**Bulk modulus and mean nearest-neighbour distance across crystals that contain mercury**

The table lists bulk modulus and mean nearest-neighbour distance for 12 crystals that contain mercury, calculated with PBEsol in the unnamed plane-wave code. The mass column is derived from the formula alone.

```
crystal	structure	bulk modulus (GPa)	mean nearest-neighbour distance (Å)	mean atomic mass (u)
MgHgTe2	I-42d	39	2.7946	120
Hg2SnS3	P-3m1	75	2.7522	103
MgZn2Hg2Te5	I-4m2	44	2.7099	119
Zn2HgTe3	P6_3mc	46	2.6612	119
Mg2Hg2TeSe3	R3m	45	2.6197	102
ZnHg3Te3S	Pmm2	48	2.5938	135
Cd3HgSe3S	R3m	54	2.5756	101
MgCdHg3S5	Imm2	60	2.5086	90
Li2HgSiSe4	Ama2	35	2.3758	70
Cu2HgSiSe3S	Cm	72	2.2943	78
ZnCdHgO3	C2/m	71	2.0919	71
Ca2MgHg3O6	C2/m	82	2.0397	67
```

MgHgTe2 has the largest mean nearest-neighbour distance, 2.7946 Å. Ca2MgHg3O6 has the smallest, 2.0397 Å. Crystals with a larger mean nearest-neighbour distance mostly have a higher mean atomic mass as well. Compare Hg2SnS3 and ZnHg3Te3S: mean nearest-neighbour distance is 2.7522 Å and 2.5938 Å, mean atomic mass is 103 u and 135 u. So Hg2SnS3 has the larger mean nearest-neighbour distance but the lower mean atomic mass.